**Calculated change in volume per atom and density of states near the Fermi level for point defects in crystals that contain hafnium**

Table lists 8 point defects in crystals that contain hafnium with change in volume per atom and density of states near the Fermi level, calculated with PBEsol in GPAW.

\begin{tabular}{lrrrr}
\hline
crystal & crystal structure & defect & change in volume (\%) & DOS within 0.4 eV of the Fermi level (states/eV per atom) \\
\hline
Hf2CN & R-3m & 12.5\% Sn & 1.183 & 0.3 \\
HfTi3Si8 & C222 & Ga-doped, cell of 24 atoms & 1.057 & 0.4 \\
HfTaC2 & R-3m & 25\% Sc & 1.018 & 0.2 \\
HfSi2 & Cmcm & 5\% Ge & 0.508 & 0.3 \\
Hf3Ge2 & P4/mbm & 16.7\% Zr & 0.452 & 0.6 \\
HfMo2 & cubic Laves & Zr-doped, cell of 24 atoms & 0.168 & 0.6 \\
HfTiGe2 & Pmma & 25\% Zr & 0.160 & 0.5 \\
HfC & I4/mmm & 12.5\% Sc, +0.5\% biaxial strain in the (001) plane & -0.052 & 0.2 \\
\hline
\end{tabular}

Of all entries, Hf2CN with 12.5% Sn has the largest change in volume per atom and HfC with 12.5% Sc the smallest (1.183 % and −0.052 %). Change in volume per atom versus density of states near the Fermi level: no discernible pattern.